# Calculated minimum optical phonon frequency and lattice thermal conductivity at 300 K of crystals that contain gallium

This table holds calculated minimum optical phonon frequency and lattice thermal conductivity at 300 K for 11 crystals that contain gallium. The calculations were done in the unnamed plane-wave code at the PBEsol level. The mean atomic mass in the table is not a result of the calculations. It follows directly from the formula.

```
crystal    structure  mean atomic mass (u)  min. optical phonon at Γ (cm⁻¹)  lattice thermal conductivity at 300 K (W/(m K))
AlGaInSb3       Imm2                    96                            41.04                                             12.4
GaIn5BiP5       Pmm2                    84                            14.39                                              4.1
Ga3B2Sb5         R3m                    84                            34.83                                             16.1
Ga3SbAs2       I-4m2                    80                            55.86                                             19.2
Al3GaSb4         R3m                    80                            38.01                                             30.8
Ga2Se3          Imm2                    75                            45.06                                              5.5
Ga5SbAs3P        R3m                    73                            37.66                                             18.9
Ga7As6P          R3m                    69                            35.09                                             28.6
AlGaIn2P4        R3m                    56                            46.09                                             32.1
Al2GaInP4      P-4m2                    45                            68.92                                             29.4
AlGa4N5        I-4m2                    38                           128.17                                            108.6
```

In most cases, the crystals with a higher lattice thermal conductivity at 300 K are those with a lower mean atomic mass. One exception is Al3GaSb4. Its lattice thermal conductivity at 300 K is higher than that of Ga5SbAs3P (30.8 W/(m K) against 18.9 W/(m K)), and still its mean atomic mass, at 80 u, is higher than that of Ga5SbAs3P, at 73 u.

Likewise, Ga3B2Sb5 does not follow the tendency when set beside Ga2Se3. Although Ga3B2Sb5 has a higher lattice thermal conductivity at 300 K than Ga2Se3 (16.1 W/(m K) and 5.5 W/(m K)), its mean atomic mass is higher, at 84 u against 75 u for Ga2Se3. Averaged over the 5 crystals that contain aluminium, the lattice thermal conductivity at 300 K is 42.7 W/(m K). The remaining crystals give a mean of 15.4 W/(m K).